Calculated work function and density of states near the Fermi level for 9 films that contain lithium are given in the table. The calculations used PBE as implemented in GPAW.

| crystal | crystal structure | film | work function (eV) | DOS within 0.2 eV of the Fermi level (states/eV per atom) |
|---|---|---|---|---|
| Li3Mg2(100) | C2/m | 7.2 Å | 3.4 | 0.5 |
| Li5Ga6In4Ru5(110) | – | 11 Å, In at the surface | 4.2 | 0.5 |
| Li9Al4(110) | P-1 | 8.7 Å | 3.5 | 0.4 |
| Li5Mg6Al9(100) | – | 10 Å, Mg at the surface | 3.8 | 0.4 |
| Li6Ga2InHg(11-20) | – | 9 Å, Hg at the surface | 3.7 | 0.4 |
| LiScBC2(110) | – | 9 Å, Li at the surface | 4.7 | 0.4 |
| Li2CdAg3(10-10) | – | 8 Å, Cd at the surface | 4.0 | 0.4 |
| Li2Ag3Au(10-10) | – | 8 Å, Au at the surface | 4.4 | 0.3 |
| NaLi2Ga2AgH4(110) | – | 8 Å, Ag at the surface | 3.4 | 0.1 |

In this set of crystals, the density of states near the Fermi level and the work function do not appear to be related in any clear way.